Calculations with PBE+U in VASP gave the band gap and effective hole mass of 18 crystals that contain oxygen. The table below shows the results. All structures were first relaxed with PBE. The values were then calculated on these structures. The mean atomic mass was not computed in the calculations. It is derived from the formula.

| crystal | structure | band gap (eV) | hole mass (mₑ) | mean atomic mass (u) |
|---|---|---|---|---|
| ScAlO3 | R-3c | 3.943 | 0.9 | 24.0 |
| LaGd3O6 | Pm | 3.830 | 1.1 | 70.7 |
| YFeO3 | R-3c | 2.960 | 1.2 | 38.5 |
| La2ScAlO6 | P4/mmm | 2.942 | 0.8 | 44.6 |
| Mg3Zn2O5 | R-3m | 2.849 | 1.3 | 28.4 |
| BaSrZrTiO6 | Pmmm | 2.643 | 1.3 | 46.0 |
| Ba3HfTi2O9 | P4mm | 2.132 | 1.4 | 55.3 |
| TiMn2SnO6 | R3 | 1.885 | 1.4 | 37.2 |
| Ti2N2O | Cc | 1.748 | 1.3 | 27.9 |
| Ti3GeO8 | Pmmm | 1.599 | 2.0 | 28.7 |
| ScCoO3 | R-3c | 1.532 | 1.9 | 30.4 |
| ScInCu2O4 | P-31m | 1.514 | 1.9 | 43.9 |
| ScInCu2O4 | P312 | 1.475 | 2.4 | 43.9 |
| LaCr2BO6 | R32 | 1.427 | 1.9 | 35.0 |
| Hf3GeO8 | Pmmm | 1.406 | 2.1 | 61.3 |
| SrAl2SnO6 | Imm2 | 1.276 | 1.3 | 35.6 |
| Ta3SbO10 | Pmm2 | 0.827 | 1.8 | 58.9 |
| GeSn3O8 | Pmmm | 0.542 | 1.6 | 46.4 |

Of the crystals in the table, ScInCu2O4 (P312) has the largest effective hole mass, at 2.4 mₑ. La2ScAlO6 has the smallest, at 0.8 mₑ. The effective hole mass and the band gap tend to move in opposite directions. A larger effective hole mass usually goes with a smaller band gap. Ti3GeO8 and SrAl2SnO6 are an exception. Ti3GeO8 has the larger effective hole mass (2.0 mₑ against 1.3 mₑ). Yet its band gap is larger, at 1.599 eV against 1.276 eV. The table holds 3 crystals that contain aluminium. The mean effective hole mass is 1.0 mₑ for these and 1.6 mₑ for the rest.

These calculations do not tell whether each crystal can be made. Some are known only on paper.